Ran 6 crystals that contain tellurium in VASP with r2SCAN. The table lists the resulting mean nearest-neighbour distance, density of states near the Fermi level and bulk modulus.

| crystal | structure | mean nearest-neighbour distance (Å) | DOS within 0.2 eV of the Fermi level (states/eV per atom) | bulk modulus (GPa) |
|---|---|---|---|---|
| HgTe | rock salt | 3.05 | 0.6 | 53.6 |
| Hg4TeSe3 | Cmmm | 2.89 | 0.5 | 62.9 |
| InTe | CsCl type | 3.34 | 0.6 | 41.9 |
| Hg3PbTe4 | Pm-3m | 3.11 | 0.5 | 47.6 |
| Ag2Te | Cmce | 2.89 | 0.1 | 59.8 |
| Al2TeS | P4/mmm | 2.78 | 0.3 | 64.3 |

Trend: larger mean nearest-neighbour distance, higher density of states near the Fermi level. It holds for most rows, not all. Compare Hg3PbTe4 and HgTe. Hg3PbTe4 has the larger mean nearest-neighbour distance, 3.11 Å against 3.05 Å. But its density of states near the Fermi level is lower, 0.5 states/eV per atom against 0.6 states/eV per atom. 3 crystals contain mercury. Their mean density of states near the Fermi level is 0.5 states/eV per atom. The others average 0.3 states/eV per atom.